### Progress table: band gaps of crystals of space group Cmmm that contain oxygen

The table below lists the band gaps I have calculated so far for 15 crystals of space group Cmmm that contain oxygen, using PBE in FLEUR. For the structures I used geometries previously relaxed with PBEsol. The mean atomic mass in the table is not a calculated result. It follows directly from the formula of each crystal.

| crystal | mean atomic mass (u) | band gap (eV) |
|---|---|---|
| WSi3O8 | 33.0 | 0.00 |
| RuWO4 | 58.2 | 0.00 |
| RhIrO4 | 59.9 | 0.00 |
| NbRuW2O8 | 57.5 | 0.00 |
| TaNbO4 | 56.3 | 0.00 |
| NbVO4 | 34.6 | 0.00 |
| MoSeO4 | 39.8 | 0.00 |
| Na3BiO4 | 42.7 | 0.87 |
| TaAlO4 | 45.3 | 1.96 |
| Sr3HfTi2O9 | 45.4 | 2.24 |
| SiGe3O8 | 31.2 | 2.28 |
| HfSiGe2O8 | 40.0 | 2.35 |
| YNbO4 | 41.0 | 2.36 |
| ScTaO4 | 48.3 | 2.66 |
| Hf3SiO8 | 57.6 | 2.87 |

- I compared MoSeO4 and HfSiGe2O8, whose mean atomic mass is almost the same at 39.8 u and 40.0 u. Their band gap, however, is clearly different, 0.00 eV for the first and 2.35 eV for the second.
- I see no clear relation between mean atomic mass and band gap in this table.
- The 3 crystals that contain hafnium have a mean band gap of 2.49 eV, while the others average 0.84 eV.

Some of these crystals exist only on paper, and calculations of this kind cannot show whether each of them can be made.